## On the minimum direct gaps of crystals of space group Amm2

For 8 crystals of space group Amm2, the minimum direct gaps were calculated with HSE06 using the unnamed code, and the results are gathered in the following table. The crystal structures used in these calculations had previously been relaxed with rVV10. The column of mean atomic masses stands apart from the rest, as these values follow from the formula rather than from the calculations.

```
crystal  minimum direct gap (eV)  mean atomic mass (u)
GaInBN3                      1.5                    40
InB3N4                       0.9                    25
AlGaBN3                      3.3                    25
AlB3P4                       1.2                    23
ScB3N4                       1.8                    17
AlBN2                        4.0                    16
AlB2N3                       3.8                    15
AlB3N4                       4.2                    14
```

In most cases, a crystal whose minimum direct gap is larger than that of another has the lower mean atomic mass of the two, though some pairs depart from this pattern. GaInBN3 runs against this tendency: its minimum direct gap of 1.5 eV is larger than that of InB3N4 (0.9 eV), yet its mean atomic mass, 40 u, is higher than the 25 u found for InB3N4. The largest minimum direct gap in the table is found for AlB3N4, namely 4.2 eV, and the smallest for InB3N4, namely 0.9 eV.